# Crystals that contain selenium: density and volume per atom

The following table reports calculated density and volume per atom for 12 crystals that contain selenium. The calculations were made with rev-vdW-DF2, and VASP 6.6.1 was used throughout. The mean atomic mass is not a result of the calculations. It follows directly from the chemical formula.

| crystal | structure | density (g/cm³) | mean atomic mass (u) | volume per atom (Å³) |
|---|---|---|---|---|
| WTeSe | P3m1 | 9.399 | 130.1 | 22.991 |
| Hg4SnTeSe4 | R3m | 8.950 | 136.5 | 25.317 |
| Pb2SeO | P-4m2 | 8.814 | 127.3 | 23.991 |
| W4Se5S3 | Cm | 8.632 | 102.2 | 19.660 |
| SnPbTeSe | P4/nmm | 7.174 | 133.1 | 30.813 |
| PtSn2Se5S | Cm | 6.400 | 95.5 | 24.777 |
| GeSnSe2 | Pma2 | 5.587 | 87.3 | 25.954 |
| Sn2SeS | P2_1/c | 5.558 | 87.1 | 26.028 |
| CrMoSe2S2 | P3m1 | 5.542 | 61.7 | 18.476 |
| WSe3 | P4/mbm | 5.018 | 105.2 | 34.811 |
| GeSnSe2S2 | P1 | 4.155 | 68.9 | 27.538 |
| H2SeO4 | P2_12_12_1 | 3.047 | 20.7 | 11.286 |

Crystals with a higher density tend, on the whole, to have a higher mean atomic mass as well. Compare GeSnSe2 and WSe3: the density is higher for GeSnSe2 (5.587 g/cm³ against 5.018 g/cm³), whereas the mean atomic mass of GeSnSe2 is lower (87.3 u against 105.2 u). This does not follow the tendency. The lower density of WSe3 compared with GeSnSe2 follows from its volume per atom. At 34.811 Å³ against 25.954 Å³, this outweighs the heavier atoms of WSe3. Of the crystals in the table, WTeSe has the highest density, at 9.399 g/cm³, and H2SeO4 the lowest, at 3.047 g/cm³. Averaged over the 3 crystals that contain tellurium, the density amounts to 8.508 g/cm³. For the others, the average is 5.861 g/cm³.